## Summary of volume per atom and Debye temperature across crystals of space group Fm-3m that contain niobium

The table lists volume per atom and Debye temperature for 6 crystals of space group Fm-3m that contain niobium, calculated with PBE in CP2K 2026.2.

| crystal | volume per atom (Å³) | elastic Debye temperature (K) |
|---|---|---|
| TaNb3 | 18.3 | 248.27 |
| Ta3Nb | 18.2 | 264.09 |
| Mg7Nb | 21.7 | 397.18 |
| K2NbBiO6 | 14.3 | 533.16 |
| K2TaNbO6 | 13.0 | 641.23 |
| K2NbSbO6 | 13.3 | 657.81 |

The volume per atom is largest for Mg7Nb and smallest for K2TaNbO6, at 21.7 Å³ and 13.0 Å³. Where the Debye temperature is higher, the volume per atom is smaller in most cases. Not every pair follows this. For Mg7Nb the Debye temperature is 397.18 K, for TaNb3 it is 248.27 K, yet the volume per atom of Mg7Nb, at 21.7 Å³, is larger than the 18.3 Å³ of TaNb3. Averaged over the 3 crystals that contain potassium, the volume per atom is 13.5 Å³, against 19.4 Å³ for the remaining ones.

Measured volumes are usually slightly smaller than those from PBE, so measured densities are slightly higher.